Calculated distance to the site's neighbours and change in volume per atom of cobalt-doped crystals

Listed are 10 cobalt-doped crystals with their distance to the site's neighbours and change in volume per atom, as calculated with PET-OMat-S in UPET.

| crystal | crystal structure | defect | mean distance to neighbours (Å) | change in volume (%) |
|---|---|---|---|---|
| ScAl2InO6 | R3 | Co-doped, cell of 40 atoms | 1.97 | 0.2 |
| Rh | fcc | Co-doped, cell of 27 atoms | 2.68 | −0.7 |
| Sr2FeRuO6 | Fm-3m | Co-doped, cell of 40 atoms | 2.03 | −0.1 |
| CdPd5Se | P4/mmm | Co-doped, cell of 28 atoms | 2.79 | −1.3 |
| ZnS | zinc blende | Co-doped, cell of 54 atoms | 2.30 | −0.3 |
| ZnCdO2 | P3m1 | Co-doped, cell of 36 atoms | 2.04 | −0.1 |
| NaF | rock salt | Co-doped, cell of 32 atoms | 2.30 | −1.0 |
| HfZnCu2S4 | I-4 | Co-doped, cell of 32 atoms | 2.29 | −0.1 |
| LaGa2PtIr | Cmme | Co-doped, cell of 30 atoms | 2.41 | −1.2 |
| Pt4Si3Ge | Pm | Co-doped, cell of 32 atoms | 2.62 | −1.5 |

Crystals with a larger change in volume per atom generally have a smaller distance to the site's neighbours. The tendency does not hold for Co-doped Rh and Co-doped LaGa2PtIr: the change in volume per atom of Co-doped Rh is larger (−0.7 % against −1.2 %), while its distance to the site's neighbours is larger (2.68 Å against 2.41 Å).